## Maximum shift of a host atom, outward shift of the neighbours and defect formation energy of point defects in crystals that contain oxygen

The table below lists maximum shift of a host atom, outward shift of the neighbours and defect formation energy for 8 point defects in crystals that contain oxygen, calculated with MACE-MPA-0 in MACE.

| crystal | crystal structure | defect | max. shift of a host atom (Å) | mean outward shift of neighbours (Å) | defect formation energy (eV) |
|---|---|---|---|---|---|
| Sc2O3 | Ia-3 | Sc vacancy (site 1 of 2), cell of 39 atoms | 0.2 | 0.207 | 12.109 |
| SrSc2ZrO6 | Pmc2_1 | O vacancy (site 4 of 4), cell of 39 atoms | 0.2 | 0.115 | 5.512 |
| MgZn3Cd2O6 | Cm | O vacancy (site 1 of 6), cell of 35 atoms | 0.6 | -0.088 | 2.853 |
| MgZnO2 | Pmn2_1 | Zn-on-Mg antisite, cell of 32 atoms | 0.0 | 0.019 | 2.383 |
| Zr3HfO8 | P-42m | Zr vacancy (4-fold site), cell of 23 atoms | 0.6 | 0.332 | 15.448 |
| ZrHf3O8 | Pmm2 | O vacancy (site 6 of 6), cell of 23 atoms | 0.2 | 0.089 | 5.918 |
| CdCu2SnO4 | P312 | Cu vacancy, cell of 23 atoms | 0.2 | 0.089 | 0.884 |
| Gd2O3 | P-3m1 | O vacancy (6-fold site), cell of 29 atoms | 0.1 | 0.145 | 5.332 |

Of all entries, the Zr vacancy in Zr3HfO8 has the largest outward shift of the neighbours, at 0.332 Å. The O vacancy in MgZn3Cd2O6 has the smallest, at -0.088 Å. As a rule, outward shift of the neighbours and defect formation energy go up together here: a larger outward shift of the neighbours mostly comes with a higher defect formation energy. The Cu vacancy in CdCu2SnO4 and the O vacancy in MgZn3Cd2O6 do not fit the tendency. The outward shift of the neighbours of the Cu vacancy in CdCu2SnO4 is larger (0.089 Å against -0.088 Å), while its defect formation energy is lower (0.884 eV against 2.853 eV).

For the defects: neutral charge state, with the pure elements as the reservoir for exchanged atoms.